**Computed maximum gap near the Fermi level and distance to the site's neighbours for point defects in crystals that contain sulfur**

This memo reports the maximum gap near the Fermi level and distance to the site's neighbours of 15 point defects in crystals that contain sulfur. All values were calculated with r2SCAN using the unnamed code.

```
crystal,crystal structure,defect,max. gap near the Fermi level (eV),mean distance to neighbours (Å)
Pb4TeSeS2,R3m,"As-doped, cell of 32 atoms",0.496,2.99
PtS,P4_2/mmc,"Pd-doped, cell of 32 atoms",0.685,2.33
ZnCd3Te2S2,Cmm2,"Au-doped, cell of 32 atoms",0.818,2.63
Cd5HgSe5S,R3,"Mg-doped, cell of 24 atoms",0.967,2.56
In2S3,R-3c,"Bi-doped, cell of 40 atoms",0.976,2.78
Ga2SeS2,I4_1md,"Sn-doped, cell of 30 atoms",1.068,2.62
Zn3CdTe2SeS,Cm,"Br-doped, cell of 32 atoms",1.262,2.84
Cd3SeS2,I-4m2,"Br-doped, cell of 30 atoms",1.317,2.88
Zn3HgS4,P-4m2,"Cu-doped, +1.2% biaxial strain in the (001) plane, cell of 32 atoms",1.509,2.30
MnS,I-4m2,"Ga-doped, cell of 32 atoms",1.678,2.38
Bi2S3,–,"Br-doped, sheet, cell of 30 atoms",1.736,3.09
Ag2SO3,P2_1/c,"Bi-doped, cell of 48 atoms",2.103,2.06
Li3NbS4,P-43m,16.7% Ga,2.107,2.71
Sr4Te3S,Pm-3m,"K-doped, cell of 32 atoms",2.387,3.35
GeS2,I-42d,"Se-doped, cell of 48 atoms",2.861,2.35
```

The largest distance to the site's neighbours in the table belongs to K-doped Sr4Te3S (3.35 Å). The smallest belongs to Bi-doped Ag2SO3 (2.06 Å). From these data, no systematic connection between maximum gap near the Fermi level and distance to the site's neighbours can be identified. For the 4 crystals in the table that contain tellurium, the mean distance to the site's neighbours amounts to 2.95 Å. The remaining crystals average 2.55 Å.